The values in the table come from PET-OMAD-S calculations in UPET and give the Poisson's ratio, linear thermal expansion coefficient at 300 K and Grüneisen parameter of 10 crystals of three elements.

| crystal | structure | Poisson's ratio | linear thermal expansion at 300 K (×10⁻⁶/K) | Grüneisen parameter at 300 K |
|---|---|---|---|---|
| NbMo2B6 | R-3m | 0.2427 | 9.65 | 2.405 |
| Zr2AlB6 | R-3m | 0.1716 | 5.25 | 1.171 |
| Cu3PSe4 | P-43m | 0.3310 | 8.18 | 0.923 |
| Sc2CuRu | P4/mmm | 0.3101 | 11.14 | 1.624 |
| InCuSe2 | I-42d | 0.3505 | 6.79 | 0.742 |
| ScAlN2 | R3m | 0.3272 | 3.76 | 0.787 |
| YSc3Sb4 | Pm-3m | 0.2801 | 9.83 | 1.283 |
| HfGeO4 | I4_1/a | 0.3176 | 4.86 | 1.117 |
| ZrRuSb | half-Heusler | 0.4112 | 8.12 | 1.640 |
| InAlSb2 | R3m | 0.2753 | 1.46 | 0.167 |

ZrRuSb has the highest Poisson's ratio in the table, 0.4112, and Zr2AlB6 has the lowest, 0.1716. Across the table, the Poisson's ratio gives no clear indication of the Grüneisen parameter. Splitting the table, we find a mean Poisson's ratio of 0.2580 for the 3 crystals that contain aluminium and of 0.3205 for the rest.